Crystals that contain titanium: product of resistivity and mean free path and bulk modulus

Below, the table shows the product of resistivity and mean free path and bulk modulus of 17 crystals that contain titanium, as we calculate them with PBE in VASP.

```
crystal,resistivity × mean free path (×10⁻¹⁶ Ω m²),bulk modulus (GPa)
Hf2TiC3 (P-3m1),25.71,239.8
HfTiB4 (Immm),22.32,250.3
TiH2 (I4/mmm),14.94,140.2
TiAl3 (I4/mmm),14.44,106.2
TiAl2Ag (P4/mmm),14.43,108.7
TiAs (NiAs type),13.53,115.9
TiTaSi2 (R-3m),11.92,135.0
TiMoN (R3m),11.51,225.8
Ti2Zn (I4/mmm),10.11,112.0
TiTaRu2 (P4/mmm),9.89,231.5
TiTaRu2 (Heusler),9.63,234.7
TiZn3 (Cu3Au type),9.35,99.2
TiAl3 (Cu3Au type),9.31,106.9
TiMo2 (I4/mmm),7.70,194.7
TiRh3 (Cu3Au type),6.98,231.7
TiW2 (I4/mmm),6.89,213.5
TiMo (CsCl type),3.72,173.2
```

Of all the crystals here, Hf2TiC3 shows the largest product of resistivity and mean free path, at 25.71 ×10⁻¹⁶ Ω m², while TiMo shows the smallest product of resistivity and mean free path, at 3.72 ×10⁻¹⁶ Ω m². The product of resistivity and mean free path does not follow the bulk modulus in any clear way here. If we split the table, the 3 crystals that contain molybdenum reach a mean product of resistivity and mean free path of 7.64 ×10⁻¹⁶ Ω m², and the rest reach 12.82 ×10⁻¹⁶ Ω m².